Listed here are 10 crystals of three elements with their longitudinal speed of sound, bulk modulus, Poisson's ratio and transverse speed of sound, calculated with MACE-MPA-0 in MACE 0.3.16.

| crystal | structure | longitudinal speed of sound (km/s) | bulk modulus (GPa) | Poisson's ratio | transverse speed of sound (km/s) |
|---|---|---|---|---|---|
| Na4Cl3F | Pm-3m | 4.6 | 23.57 | 0.233 | 2.69 |
| Zr5Hf3N8 | P-6m2 | 6.8 | 244.03 | 0.249 | 3.93 |
| Si3Ge3N8 | C2 | 8.9 | 210.47 | 0.266 | 5.05 |
| TiMnGa2 | Pmmm | 5.3 | 113.50 | 0.283 | 2.90 |
| Fe6Co5Ni | Pmmm | 6.4 | 201.08 | 0.294 | 3.43 |
| Fe2Ni9Pd | Cmmm | 6.0 | 202.07 | 0.305 | 3.17 |
| TiNbN2 | Pmm2 | 8.8 | 330.81 | 0.311 | 4.60 |
| SnSb2O6 | P-31m | 5.0 | 93.71 | 0.329 | 2.52 |
| ZnCd2O3 | C2/m | 5.1 | 134.87 | 0.341 | 2.52 |
| AlAgO2 | I-42d | 5.0 | 98.23 | 0.392 | 2.09 |

- The longitudinal speed of sound and the bulk modulus tend to rise together.
- The tendency does not hold for Si3Ge3N8 and Zr5Hf3N8. Although the longitudinal speed of sound of Si3Ge3N8 is higher (8.9 km/s against 6.8 km/s), its bulk modulus is lower (210.47 GPa against 244.03 GPa).
- The bulk modulus is highest for TiNbN2 and lowest for Na4Cl3F.